For 12 crystals of three elements, we calculated the densities of states near the Fermi level with LAK, using VASP, and collect the results here. Prior to these calculations, each structure was relaxed using rVV10. The mean atomic mass is not a calculated result but follows from the formula.

| crystal | DOS within 0.2 eV of the Fermi level (states/eV per atom) | mean atomic mass (u) |
|---|---|---|
| MoPBr (P-6m2) | 1.10 | 68.9 |
| TaSn2S6 (P-3m1) | 0.25 | 67.9 |
| NbWTe4 (P-6m2) | 0.51 | 131.2 |
| W3Te2Se4 (P3m1) | 0.31 | 124.7 |
| IrRuSe4 (P2/m) | 1.01 | 101.5 |
| NbWSe4 (P-6m2) | 0.46 | 98.8 |
| NbWS4 (P-6m2) | 0.45 | 67.5 |
| IrOsSe4 (P2/m) | 0.93 | 116.4 |
| Pt3Te2Se4 (P3m1) | 0.24 | 128.5 |
| MoAsBr (P-6m2) | 0.81 | 83.6 |
| Sn3Te2Se4 (P3m1) | 0.18 | 103.0 |
| Zr3Te2Se4 (P3m1) | 0.11 | 93.9 |

The highest density of states near the Fermi level in the table belongs to MoPBr (1.10 states/eV per atom), the lowest to Zr3Te2Se4 (0.11 states/eV per atom). No clear link between density of states near the Fermi level and mean atomic mass appears in these data. Mean density of states near the Fermi level: 0.27 states/eV per atom for the 5 crystals that contain tellurium, 0.72 states/eV per atom for the others. In the series NbWS4 0.45 states/eV per atom, NbWSe4 0.46 states/eV per atom, NbWTe4 0.51 states/eV per atom, each step down the group brings a rise in density of states near the Fermi level.